The table below lists the band gaps of 8 crystals that contain tin, as calculated with r2SCAN+rVV10 in VASP. All calculations start from geometries that had been relaxed with rev-vdW-DF2. The mean atomic mass given in the table is derived from the composition rather than from the calculations.

\begin{tabular}{lrrr}
\hline
crystal & structure & band gap (eV) & mean atomic mass (u) \\
\hline
VSn2SbO6 & Amm2 & 1.256 & 51 \\
GeSnBi4Te8 & C2/m & 0.599 & 146 \\
Hf2Ge2SnC & P3m1 & 0.000 & 105 \\
CuGe2SnO5 & P3m1 & 0.000 & 45 \\
Sn2SeS & Pmn2\_1 & 0.807 & 87 \\
WSnTe4 & P2/m & 0.000 & 135 \\
GeSnTe4 & P-3m1 & 0.000 & 117 \\
PtSnSe2S2 & P3m1 & 0.454 & 89 \\
\hline
\end{tabular}

Within this set, the mean atomic mass does not follow the band gap in any recognizable way.